### Crystals of two elements: volume per atom and density of states near the Fermi level

The volume per atom and density of states near the Fermi level given here for 7 crystals of two elements are computed values. They come from MS-B86bl calculations carried out with VASP.

```
crystal  structure  volume per atom (Å³)  DOS within 0.2 eV of the Fermi level (states/eV per atom)
AuPt          R-3m                  15.9                                                      0.610
Ti3Cu4      I4/mmm                  13.8                                                      0.400
ZrCo     CsCl type                  16.4                                                      0.585
GaS      rock salt                  18.1                                                      0.421
Nb4W5        P-3m1                  16.6                                                      0.524
Nb2Pd       P4/nmm                  16.9                                                      0.808
TiPd7        Fm-3m                  14.8                                                      1.102
```

Within this set, the volume per atom does not follow the density of states near the Fermi level in any evident way. The density of states near the Fermi level of TiPd7 is the highest in this set, at 1.102 states/eV per atom. At the other end, Ti3Cu4 has a density of states near the Fermi level of 0.400 states/eV per atom.